Below are calculated values for 12 crystals of space group R32. The table gives the formation energy, lattice parameter a and density, computed with r2SCAN+D3(BJ) in the unnamed code.

| crystal | formation energy (eV/atom) | a (Å) | density (g/cm³) |
|---|---|---|---|
| AlInS3 | -1.0461 | 6.31 | 4.066 |
| YTlO3 | -2.3148 | 5.73 | 7.832 |
| YInO3 | -2.8466 | 5.62 | 6.147 |
| GaInO3 | -1.9485 | 5.26 | 6.982 |
| AlInO3 | -2.5185 | 5.17 | 6.028 |
| TiAl5 | -0.2151 | 4.94 | 3.230 |
| Al5Mo | -0.2674 | 4.87 | 4.289 |
| Al5W | -0.1751 | 4.86 | 5.927 |
| GaB2N3 | -0.5819 | 4.71 | 3.428 |
| AlB2N3 | -0.9020 | 4.67 | 2.376 |
| ScB2N3 | -0.9658 | 4.56 | 2.653 |
| InB2N3 | -0.2643 | 4.42 | 3.528 |

The density is highest for YTlO3 (7.832 g/cm³) and lowest for AlB2N3 (2.376 g/cm³). The density and the lattice parameter a tend to rise together. A higher density usually comes with a larger lattice parameter a. An exception to the trend: GaInO3 has a higher density than AlInS3 (6.982 g/cm³ against 4.066 g/cm³), but a smaller lattice parameter a (5.26 Å against 6.31 Å).